This table brings together 12 crystals that contain tellurium and their formation energy, density and volume per atom. The numbers come from rev-vdW-DF2 calculations run in VASP. The mean atomic mass is included for reference and follows from the formula alone.

| crystal | structure | formation energy (eV/atom) | density (g/cm³) | mean atomic mass (u) | volume per atom (Å³) |
|---|---|---|---|---|---|
| AlSb2PTe5 | P-3m1 | -0.0398 | 6.026 | 104.39 | 28.765 |
| ReTeS | Pm | -0.1781 | 8.902 | 115.29 | 21.506 |
| Bi4Te5Se | Cm | -0.1895 | 7.778 | 155.29 | 33.152 |
| Ga2Sn2Te5 | P-3m1 | -0.2133 | 6.376 | 112.76 | 29.367 |
| TiReMo2Te8 | P-6m2 | -0.2198 | 7.740 | 120.56 | 25.865 |
| GaSb3Te2Se3S | Cm | -0.2477 | 5.801 | 95.92 | 27.457 |
| PbBi2Te4 | R3m | -0.2488 | 7.720 | 162.22 | 34.895 |
| Sn4TeSe3 | P4mm | -0.4140 | 6.048 | 104.92 | 28.805 |
| HfWTe3S | P-3m1 | -0.5705 | 8.425 | 129.53 | 25.530 |
| Mo2TeSe2S | P3m1 | -0.6290 | 6.766 | 84.92 | 20.839 |
| ZrTiTe4 | P2/m | -0.7956 | 6.388 | 108.25 | 28.139 |
| HfNbTe2Se2 | P2/m | -0.8061 | 7.404 | 114.09 | 25.589 |

As a rule of thumb, the density tends to be higher where the mean atomic mass is higher. There are exceptions. Not all crystals follow this pattern. The mean atomic mass is higher for PbBi2Te4 (162.22 u) than for ReTeS (115.29 u), whereas the density of PbBi2Te4 (7.720 g/cm³) is lower than that of ReTeS (8.902 g/cm³). The heavier atoms of PbBi2Te4 would suggest a higher density, yet it is less dense than ReTeS. The explanation lies in the volume per atom: 34.895 Å³ for PbBi2Te4 and 21.506 Å³ for ReTeS. As density is mean atomic mass over volume per atom, the larger volume decides the outcome. No crystal here goes above the density of ReTeS, which is 8.902 g/cm³, or below that of GaSb3Te2Se3S, which is 5.801 g/cm³. These results do not show whether each crystal can be made. Some of them exist only on paper so far.